We calculated the Fermi velocity and maximum atomic spin moment of 13 crystals of two elements. The method was PBE. The calculations ran in CP2K. The mean atomic mass was not calculated. It is taken from the formula.

```
crystal    structure  mean atomic mass (u)  mean Fermi velocity (×10⁵ m/s)  max. spin moment of an atom (μB)
NiPt2       fluorite                   150                             1.9                             0.000
NiO      zinc blende                    37                             2.2                             1.538
CrSi        P6_3/mmc                    40                             2.3                             2.226
NiPt           P-3m1                   127                             2.3                             0.832
CoAg       CsCl type                    83                             2.7                             1.864
NiPd            R-3m                    83                             2.9                             0.901
MnO         P4_2/mmc                    35                             3.1                             3.721
MnB             Cmcm                    33                             3.2                             1.996
FeNi          P4/nmm                    57                             3.2                             2.648
Co2Pd         I4/mmm                    75                             3.7                             1.820
NbMn            Cmmm                    74                             4.1                             1.303
MnAl          P4/mmm                    41                             4.8                             2.682
CrSi2       fluorite                    36                             5.7                             2.963
```

MnO has the largest maximum atomic spin moment, with 3.721 μB. NiPt2 has the smallest, with 0.000 μB. Crystals with a higher mean atomic mass mostly have a smaller maximum atomic spin moment. Compare FeNi with NiO. FeNi has a mean atomic mass of 57 u, NiO one of 37 u. Still, FeNi has a larger maximum atomic spin moment, with 2.648 μB against 1.538 μB. Group the crystals by whether they contain nickel. There are 5 that do, with a mean maximum atomic spin moment of 1.184 μB. The others have a mean maximum atomic spin moment of 2.322 μB.